### Minimum optical phonon frequency, formation energy and maximum zone-centre phonon frequency without LO shift of crystals of two elements

For this table we took 10 crystals of two elements and ran SevenNet-0 calculations in SevenNet to get their minimum optical phonon frequency, formation energy and maximum zone-centre phonon frequency without LO shift. The mean atomic mass was simply worked out from each formula and was not part of the calculated results.

\begin{tabular}{lrrrr}
\hline
crystal & min. optical phonon at Γ (cm⁻¹) & formation energy (eV/atom) & max. phonon at Γ, no LO shift (cm⁻¹) & mean atomic mass (u) \\
\hline
Ta5As6 (P6\_3/mcm) & -65.1 & -0.42 & 219.26 & 123.12 \\
TaCo2 (cubic Laves) & 57.1 & -0.25 & 310.68 & 99.61 \\
CoRu8 (I4/mmm) & -73.7 & 0.06 & 206.94 & 96.39 \\
CoAg3 (Cmmm) & -46.2 & 0.28 & 212.01 & 95.64 \\
VMo7 (P4/mmm) & -59.4 & -0.03 & 200.92 & 90.32 \\
NbCo2 (cubic Laves) & 53.8 & -0.18 & 298.96 & 70.26 \\
Ga3Co2 (P-4c2) & -42.3 & -0.19 & 301.40 & 65.41 \\
Ni3Cu5 (P2/m) & 64.3 & 0.03 & 256.64 & 61.73 \\
CrSi2 (P6\_222) & 119.0 & -0.41 & 356.35 & 36.06 \\
MgF2 (rutile) & 99.5 & -3.51 & 466.90 & 20.77 \\
\hline
\end{tabular}

- CrSi2 stood out with the highest minimum optical phonon frequency of the set, 119.0 cm⁻¹, and CoRu8 with the lowest minimum optical phonon frequency, −73.7 cm⁻¹.
- There was a rough trend: a higher minimum optical phonon frequency tended to come with a higher maximum zone-centre phonon frequency without LO shift.
- Ni3Cu5 and Ga3Co2 were among the cases that broke the trend. With 64.3 cm⁻¹, Ni3Cu5 had a minimum optical phonon frequency that was higher than the −42.3 cm⁻¹ of Ga3Co2, and still its maximum zone-centre phonon frequency without LO shift of 256.64 cm⁻¹ was lower than the 301.40 cm⁻¹ of Ga3Co2.

We wrote the imaginary phonon frequencies as negative numbers in the table. Wherever one showed up, it told us the structure was not stable as it stood.